The table lists the density of states near the Fermi level and maximum shift of a host atom of 7 zirconium vacancies, calculated with PBE in GPAW.

```
crystal    crystal structure                                              defect  DOS within 0.4 eV of the Fermi level (states/eV per atom)  max. shift of a host atom (Å)
Zr3CN2                I4/mmm  Zr vacancy (next to 4 C and 2 N), cell of 29 atoms                                                       0.27                            0.1
ZrC                rock salt                        Zr vacancy, cell of 31 atoms                                                       0.27                            0.1
ZrOs               CsCl type                        Zr vacancy, cell of 31 atoms                                                       0.33                            0.1
ZrN                rock salt                        Zr vacancy, cell of 31 atoms                                                       0.33                            0.1
ZrB2                  P6/mmm                        Zr vacancy, cell of 23 atoms                                                       0.19                            0.0
ZrMo2            cubic Laves                        Zr vacancy, cell of 23 atoms                                                       0.86                            0.0
ZrHfGe2S2               P4mm                        Zr vacancy, cell of 23 atoms                                                       0.22                            0.1
```

The density of states near the Fermi level showed no clear dependence on maximum shift of a host atom across the table.